### Films that contain tin, calculated band gap and electron affinity

CP2K calculations with LDA gave the band gap and electron affinity of the 12 films that contain tin set out in the table.

```
crystal	crystal structure	film	band gap (eV)	electron affinity (eV)
SnSiO4(010)	Cmmm	16.1 Å	1.702	5.91
TiSnO4(010)	Cmmm	13.3 Å	1.846	5.78
TiSnS4(110)	Imma	7.5 Å	0.538	5.62
SnO2(001)	Fd-3m	11.2 Å	1.119	5.61
SnS(010)	Pnma	6.0 Å	0.727	4.45
Sn2SeS(100)	Pmn2_1	4.1 Å	0.687	4.34
Sn2PbSe3(001)	–	9 Å, Sn at the surface	0.296	4.32
SnSe(110)	rock salt	8.4 Å	0.561	4.18
Si2Ge2SnC(100)	Imm2	3.6 Å	0.934	4.06
Si3Sn(100)	Pmma	6.0 Å, H-capped	0.948	3.67
Ge3Sn(11-20)	R3m	4.2 Å, H-capped	1.870	2.81
CaSnO3(10-11)	R-3	4.5 Å	2.527	2.39
```

For band gap, the extremes are CaSnO3(10-11) at 2.527 eV and Sn2PbSe3(001) at 0.296 eV, the former being the largest and the latter the smallest in the set. Electron affinity and band gap do not appear to be connected in any clear way across these crystals.